# Table of density and volume per atom, crystals that contain gallium

Calculated values (PBE, VASP) of the density and volume per atom are tabulated for 9 crystals that contain gallium.

```
crystal   structure  density (g/cm³)  volume per atom (Å³)
Ta3Ga      P6_3/mmc            14.46                  17.6
GaMo         P4/nmm             8.84                  15.6
GaCu      rock salt             6.69                  16.5
GaAs5         P-62m             6.03                  20.4
ZrGa2Se2      P-3m1             5.57                  23.2
GaGe2        I4/mmm             5.51                  21.6
Ga4Sb3P        Amm2             5.08                  27.6
Ga2Te2S        P4mm             4.56                  31.1
GaP2           Pa-3             4.00                  18.2
```

The volume per atom and the density tend to move in opposite directions. ZrGa2Se2 and GaP2 run against this. ZrGa2Se2 has the larger volume per atom (23.2 Å³ against 18.2 Å³), but its density, 5.57 g/cm³, is higher than the 4.00 g/cm³ of GaP2.

ZrGa2Se2 is denser than GaP2 even though each atom occupies more volume. The reason is the heavier atoms of ZrGa2Se2, with a mean mass of 77.72 u, compared with 43.89 u for GaP2. Density is mean atomic mass over volume per atom. The volume per atom ranges from 15.6 Å³ for GaMo to 31.1 Å³ for Ga2Te2S.